Let us work through a set of 11 films with (110) faces. Their net spin moment per atom and density of states near the Fermi level were calculated with FLEUR at the PBEsol level and are listed below. Keep in mind that the geometries come from an earlier relaxation with PBE.

\begin{tabular}{lrrrr}
\hline
crystal & crystal structure & film & net moment per atom (μB) & DOS within 0.2 eV of the Fermi level (states/eV per atom) \\
\hline
MnGa(110) & P4/mmm & 15.3 Å & 1.37 & 0.60 \\
Mg2Fe3Rh5(110) & – & 11 Å, Mg at the surface & 1.35 & 0.64 \\
Al2CoCu(110) & P4/mmm & 8.2 Å & 0.08 & 0.52 \\
Ni5Pd2(110) & – & 9 Å, Pd at the surface & 0.59 & 1.65 \\
Ni(110) & – & 9 Å, Ni at the surface & 0.68 & 1.92 \\
NiPt(110) & – & 8 Å, Pt at the surface & 0.52 & 1.68 \\
Fe(110) & bcc & 4.0 Å & 2.65 & 1.21 \\
FeCoPt2(110) & Pmmm & 6.6 Å & 1.44 & 1.04 \\
Ti2TaN3(110) & – & 9 Å, Ta at the surface & 0.00 & 0.53 \\
Co2Ni5(110) & – & 9 Å, Co at the surface & 1.02 & 1.51 \\
FeNi(110) & P4/mmm & 5.3 Å & 1.73 & 1.03 \\
\hline
\end{tabular}

Comparing net spin moment per atom with density of states near the Fermi level, we find no clear relation between the two in this table. Reading down the net spin moment per atom column, Fe(110) has the largest value at 2.65 μB, and Ti2TaN3(110) has the smallest at 0.00 μB. The 4 crystals that contain iron have a mean net spin moment per atom of 1.79 μB. For the others, the mean is 0.61 μB.